Using PET-MAD-S 1.6 as implemented in UPET 0.3.1, we computed the density and volume per atom of 12 crystals of space group Cm. The table below summarizes these values. The mean atomic mass in the table is not a calculated result, but follows directly from the chemical formula.

\begin{tabular}{lrrr}
\hline
crystal & density (g/cm³) & mean atomic mass (u) & volume per atom (Å³) \\
\hline
Zn2Ga2CdGeO8 & 6.20 & 41.7 & 11.16 \\
In2SbP & 5.30 & 95.6 & 29.95 \\
AlGaB2N4 & 4.38 & 21.8 & 8.27 \\
In2B2PN3 & 5.52 & 40.5 & 12.20 \\
TaNbO3 & 9.31 & 64.4 & 11.49 \\
GaAl3N4 & 4.02 & 25.8 & 10.66 \\
SrHfSb6 & 7.19 & 124.6 & 28.77 \\
Si3Ge5C2 & 4.62 & 47.1 & 16.95 \\
Hf2Al3Cu & 8.32 & 83.6 & 16.69 \\
Al3GaO6 & 4.23 & 24.7 & 9.69 \\
In2AsN & 6.22 & 79.6 & 21.27 \\
ZnCd2SeS2 & 4.94 & 72.2 & 24.30 \\
\hline
\end{tabular}

In general, the volume per atom is larger where the mean atomic mass is higher, although the trend is not strict. Compare Hf2Al3Cu with ZnCd2SeS2. The mean atomic mass is higher for Hf2Al3Cu (83.6 u against 72.2 u), but the volume per atom of Hf2Al3Cu is smaller (16.69 Å³ against 24.30 Å³).